### Computed values of band gaps for crystals that contain tellurium

Calculations with PBE in PySCF yield the band gaps of 12 crystals that contain tellurium, which the table collects. The column of mean atomic mass follows from the chemical formula and was not calculated.

```
crystal       structure  mean atomic mass (u)  band gap (eV)
Na2Te          P6_3/mmc                    58          0.871
Li2VTe2           P-4m2                    64          0.000
Zn4TeSe2S            Pm                    72          0.603
Ge2TeS           P4/mmm                    76          0.000
Cs2Na2TeS          P4mm                    79          2.005
Ni2TeSe           P-6m2                    81          0.000
TaCu3Te2S2         Cmm2                    86          1.258
GeTe        zinc blende                   100          0.000
TaAg3Te2S2         Cmm2                   103          1.386
ZnCdTe2            P3m1                   108          0.602
CsGaTe2            C2/c                   114          1.406
Tl2CdSnTe4        I-42m                   144          0.395
```

Knowing the mean atomic mass of a crystal here says little about its band gap.